The table below holds the change in volume per atom and distance to the site's neighbours of 9 point defects in crystals that contain silicon, obtained from MACE-MPA-0 calculations performed in MACE.

| crystal | crystal structure | defect | change in volume (%) | mean distance to neighbours (Å) |
|---|---|---|---|---|
| Si4GeC5 | Imm2 | 12.5% B | −3.4 | 1.765 |
| CdCu2SiS4 | Pmn2_1 | Zn-doped, cell of 32 atoms | −1.6 | 2.410 |
| Ni2SiO4 | spinel | N-doped, cell of 28 atoms | −0.2 | 1.737 |
| SiSn | P3m1 | Sb-doped, cell of 24 atoms | 0.0 | 2.702 |
| Pt2Si | P31m | Ag-doped, cell of 27 atoms | 0.5 | 2.878 |
| Si5Ge | Cm | 16.7% Sb | 1.0 | 2.601 |
| ZnCu2SiSe4 | Pmn2_1 | 25% Cd | 1.5 | 2.679 |
| Si3N4 | I-43d | Ga-doped, cell of 28 atoms | 1.7 | 1.908 |
| SiO2 | P3_121 | 4.17% Al | 2.5 | 1.747 |

The largest distance to the site's neighbours belongs to Ag-doped Pt2Si (2.878 Å), the smallest to N-doped Ni2SiO4 (1.737 Å). The data give no clear link between the change in volume per atom and the distance to the site's neighbours.